# Table of maximum atomic spin moment, change in volume per atom, distance to the site's neighbours and maximum gap near the Fermi level for point defects in crystals that contain oxygen

The table lists the calculated maximum atomic spin moment, change in volume per atom, distance to the site's neighbours and maximum gap near the Fermi level of 15 point defects in crystals that contain oxygen. All values were obtained with HSE06 in the unnamed code.

| crystal | crystal structure | defect | max. spin moment of an atom (μB) | change in volume (%) | mean distance to neighbours (Å) | max. gap near the Fermi level (eV) |
|---|---|---|---|---|---|---|
| BeO | P4_2/mnm | Sb-doped, cell of 64 atoms | 0.16 | 4.55 | 2.179 | 2.160 |
| BiSeO | I4/mmm | P-doped, cell of 30 atoms | 0.20 | -0.49 | 2.200 | 0.540 |
| SrAl4O7 | C2/c | P-doped, cell of 24 atoms | 0.40 | 3.70 | 2.415 | 1.850 |
| CdSiSnO5 | C2/c | Al-doped, cell of 32 atoms | 0.40 | 1.15 | 1.752 | 2.672 |
| Ti3PbO7 | P2_1/m | Ag-doped, cell of 44 atoms | 0.52 | -0.73 | 2.270 | 1.852 |
| SiO2 | I-42d | 25% Li | 0.62 | 24.82 | 1.907 | 3.519 |
| TaNO | C2/m | Ir-doped, cell of 36 atoms | 0.77 | -0.47 | 1.995 | 1.674 |
| MgAl2O4 | Cmcm | Ni-doped, cell of 70 atoms | 0.89 | 0.18 | 1.951 | 2.713 |
| Ta2O5 | C2/c | 25% Ir | 0.95 | -1.71 | 1.946 | 1.446 |
| In2O3 | R-3c | 25% Cu | 1.10 | -7.01 | 2.016 | 2.260 |
| HfO2 | P4_2/nmc | 6.25% W | 1.15 | -0.82 | 2.024 | 3.143 |
| Ca2VO3 | C2/m | Ti-doped, cell of 48 atoms | 2.39 | 0.23 | 2.228 | 1.869 |
| BiFeO3 | R3c | Ag-doped, cell of 40 atoms | 4.06 | 1.53 | 2.149 | 1.858 |
| LaCO | C2/m | Gd-doped, cell of 24 atoms | 6.94 | -1.76 | 2.336 | 4.438 |
| Bi2SeO2 | I4/mmm | Gd-doped, cell of 25 atoms | 6.95 | -0.15 | 2.326 | 1.538 |

Gd-doped LaCO shows the largest maximum gap near the Fermi level in the table, 4.438 eV. The smallest maximum gap near the Fermi level, 0.540 eV, belongs to P-doped BiSeO. The distance to the site's neighbours and the maximum gap near the Fermi level appear unrelated in these data.